Calculated values of density of states near the Fermi level and formation energy follow for 10 crystals of space group Fm-3m. Method: PBE. Program: VASP.

| crystal | DOS within 0.2 eV of the Fermi level (states/eV per atom) | formation energy (eV/atom) |
|---|---|---|
| W3Mo | 0.5 | −0.0049 |
| Ni3Pd | 1.5 | 0.1194 |
| AlMo3 | 0.8 | 0.0015 |
| Cs2MnTlF6 | 0.4 | −2.5066 |
| Sr2TaSnO6 | 0.2 | −2.4946 |
| Sr3Hg | 0.9 | −0.0742 |
| Mg2ScTaS6 | 0.4 | −0.6931 |
| Ba2TiMoO6 | 0.4 | −2.7349 |
| Ni7Pd | 1.7 | 0.0292 |
| AgAu7 | 0.3 | −0.0248 |

The formation energy ranges from −2.7349 eV/atom for Ba2TiMoO6 to 0.1194 eV/atom for Ni3Pd. The tendency is for the density of states near the Fermi level to be higher in crystals whose formation energy is higher. W3Mo and Sr3Hg are an exception. The formation energy of W3Mo, −0.0049 eV/atom, exceeds that of Sr3Hg, −0.0742 eV/atom, yet the density of states near the Fermi level of W3Mo is lower: 0.5 states/eV per atom against 0.9 states/eV per atom. A further exception is Sr2TaSnO6 against Ba2TiMoO6. Its formation energy is higher, −2.4946 eV/atom to −2.7349 eV/atom, but its density of states near the Fermi level, 0.2 states/eV per atom, is lower than the 0.4 states/eV per atom of Ba2TiMoO6. Whether every one of these crystals can actually be made is not something these calculations reveal. Some are known only on paper.